### Crystals of space group P4/nmm: volume per atom, transverse speed of sound and elastic constant C13

The table lists the volume per atom, transverse speed of sound and elastic constant C13 of 10 crystals of space group P4/nmm. All values were calculated with EAM in LAMMPS.

| crystal | volume per atom (Å³) | transverse speed of sound (km/s) | C13 (GPa) |
|---|---|---|---|
| CoNiPt | 12.0 | 1.979 | 175.1 |
| CoNiPd4 | 13.7 | 2.248 | 163.0 |
| NiPd | 13.0 | 2.208 | 142.5 |
| CoAg | 14.2 | 2.173 | 121.9 |
| TiCuW | 15.4 | 2.602 | 114.5 |
| CoCu | 11.5 | 2.542 | 113.9 |
| Ti2CoCu | 14.5 | 2.368 | 110.8 |
| Cu2Ag3 | 15.3 | 1.732 | 109.3 |
| Ti2NiCu | 14.5 | 2.428 | 104.5 |
| TiTaCu | 16.2 | 1.997 | 97.4 |

The volume per atom generally decreases with increasing elastic constant C13. This holds for most, though not necessarily all, of the crystals. Compare CoNiPd4 with CoCu. The elastic constant C13 is 163.0 GPa for CoNiPd4 and 113.9 GPa for CoCu. The volume per atom, however, is 13.7 Å³ for CoNiPd4 and 11.5 Å³ for CoCu, so that of CoNiPd4 is larger. The tendency also fails for TiCuW compared with Ti2NiCu. The elastic constant C13 is 114.5 GPa for TiCuW and 104.5 GPa for Ti2NiCu, so TiCuW has the higher elastic constant C13. The volume per atom is 15.4 Å³ for TiCuW and 14.5 Å³ for Ti2NiCu, so that of TiCuW is larger.